## Results for films that contain antimony: band gap, electron affinity and ionisation energy

For each of 6 films that contain antimony, the table gives band gap, electron affinity and ionisation energy. Values are results of PBE+D3 calculations carried out with SIESTA 5.4.2. The input structures were relaxed with PBE prior to this work.

```json
[
  {"crystal": "Na6BiSb(11-20)", "crystal structure": "P-6m2", "film": "10.9 Å", "band gap (eV)": 0.365, "electron affinity (eV)": 2.628, "ionisation energy (eV)": 3.0},
  {"crystal": "Al4BiSbAs2(11-20)", "crystal structure": "R3m", "film": "10.7 Å", "band gap (eV)": 0.377, "electron affinity (eV)": 4.141, "ionisation energy (eV)": 4.5},
  {"crystal": "InBSbP(11-20)", "crystal structure": "P3m1", "film": "7.9 Å", "band gap (eV)": 0.861, "electron affinity (eV)": 3.747, "ionisation energy (eV)": 4.6},
  {"crystal": "AlGa3Sb2As2(11-20)", "crystal structure": "P3m1", "film": "10.5 Å", "band gap (eV)": 0.943, "electron affinity (eV)": 3.773, "ionisation energy (eV)": 4.7},
  {"crystal": "Al2In3SbAs4(11-20)", "crystal structure": "R3m", "film": "8.6 Å", "band gap (eV)": 1.091, "electron affinity (eV)": 3.763, "ionisation energy (eV)": 4.9},
  {"crystal": "Al2Ga2InSb5(11-20)", "crystal structure": "R3m", "film": "4.5 Å", "band gap (eV)": 1.259, "electron affinity (eV)": 3.547, "ionisation energy (eV)": 4.8}
]
```

Of the crystals listed, Al2Ga2InSb5(11-20) has the largest band gap, at 1.259 eV, and Na6BiSb(11-20) the smallest, at 0.365 eV. Crystals with a higher ionisation energy tend to have a larger band gap as well, though not in every case. Al2In3SbAs4(11-20) and Al2Ga2InSb5(11-20) do not follow this tendency. Al2In3SbAs4(11-20) has the higher ionisation energy (4.9 eV against 4.8 eV), but its band gap (1.091 eV) is smaller than that of Al2Ga2InSb5(11-20) (1.259 eV). Averaged over the 3 crystals that contain indium, the band gap is 1.070 eV, against 0.562 eV for the remaining crystals.